# Table of volume per atom and density for crystals that contain silicon

Here we list 10 crystals that contain silicon together with their volume per atom and density. The values are results of MACE-MPA-0 calculations that we run in MACE. We take the mean atomic mass from the formula, not from the calculations.

| crystal | volume per atom (Å³) | density (g/cm³) | mean atomic mass (u) |
|---|---|---|---|
| ZnSiAs2 (R3m) | 22.68 | 4.5 | 60.83 |
| CoPdSi4 (R-3m) | 14.49 | 5.3 | 46.28 |
| Ti3V3Si2Ge (P-62m) | 14.63 | 5.4 | 47.25 |
| SiGe3 (P-6m2) | 22.71 | 4.5 | 61.49 |
| CeCu2SiGe (I4mm) | 17.06 | 7.2 | 73.59 |
| Si5Ge2 (Cm) | 21.16 | 3.2 | 40.81 |
| CoNi3Si8 (R-3m) | 13.31 | 4.8 | 38.31 |
| Si4SnC (Cm) | 19.75 | 3.4 | 40.51 |
| TiSiO4 (I-4) | 19.30 | 2.0 | 23.32 |
| Zr3CoRuWSi3 (Pm) | 15.90 | 8.1 | 77.97 |

In most cases, a higher density goes together with a higher mean atomic mass. One departure is seen for CoPdSi4, whose density of 5.3 g/cm³ is higher than the 4.5 g/cm³ of SiGe3, while its mean atomic mass of 46.28 u is lower than the 61.49 u of SiGe3.

SiGe3 is less dense than CoPdSi4 even though its atoms are heavier. The reason is that they take up more room: 22.71 Å³ per atom against 14.49 Å³. A further case is CoNi3Si8, which has a higher density than Si5Ge2 (4.8 g/cm³ and 3.2 g/cm³) but a mean atomic mass that is lower than the one for Si5Ge2 (38.31 u versus 40.81 u). Although Si5Ge2 has the heavier atoms, it has the lower density. Its volume per atom of 21.16 Å³, against 13.31 Å³ for CoNi3Si8, more than makes up for the extra mass. At the top of the range for density stands Zr3CoRuWSi3 with 8.1 g/cm³. At the bottom stands TiSiO4 with 2.0 g/cm³. For the 3 crystals that contain cobalt, the mean density is 6.1 g/cm³. For all others it is 4.3 g/cm³.